## Minimum direct gap and effective hole mass in a set of crystals that contain selenium

Here we look at 6 crystals that contain selenium. Their minimum direct gap and effective hole mass were calculated with rSCAN in VASP 6.6.1 and are given in the table. All structures used here had first been relaxed with rev-vdW-DF2. The mean atomic mass simply follows from each formula and does not come from the calculations.

```
crystal      structure  minimum direct gap (eV)  hole mass (mₑ)  mean atomic mass (u)
Sn3SeS2           C2/m                    0.330            0.12                    83
MoTeSe          P6_3mc                    1.310            1.08                   101
Ge4Se3S             Pm                    0.979            0.50                    70
GeSb2Te2Se2        R3m                    0.527            0.24                   104
Pb2SeS            Amm2                    1.231            0.22                   131
BiSbTe2Se          R3m                    0.507            0.15                   133
```

Of the crystals in the table, MoTeSe has the largest minimum direct gap, at 1.310 eV, and Sn3SeS2 has the smallest minimum direct gap, at 0.330 eV. The minimum direct gap and the effective hole mass mostly rise together here. The tendency does not hold everywhere. Compare Pb2SeS and Ge4Se3S: the minimum direct gap is 1.231 eV for Pb2SeS and 0.979 eV for Ge4Se3S, while the effective hole mass is 0.22 mₑ for Pb2SeS and 0.50 mₑ for Ge4Se3S, so the effective hole mass of Pb2SeS is smaller.